The following table reports calculated electron affinity and ionisation energy for 6 sheets that contain sulfur, obtained with HSE06@PBE in GPAW. Structural relaxation had been carried out separately with rVV10 before the properties were computed.

```
crystal          form  electron affinity (eV)  ionisation energy (eV)
GeS          3 layers                   3.238                     5.4
AgBP2S6  single layer                   4.135                     6.4
SnS      single layer                   2.900                     5.0
MoS2         3 layers                   3.957                     5.6
W2MoS6   single layer                   3.702                     6.0
Ge2SeS       4 layers                   3.430                     5.1
```

Of all entries, the electron affinity is largest for AgBP2S6, at 4.135 eV, and smallest for SnS, at 2.900 eV. A larger electron affinity is, for most of the crystals, accompanied by a higher ionisation energy. For MoS2 and W2MoS6 the trend is reversed: MoS2 has the larger electron affinity of the two (3.957 eV against 3.702 eV), while its ionisation energy is lower (5.6 eV against 6.0 eV).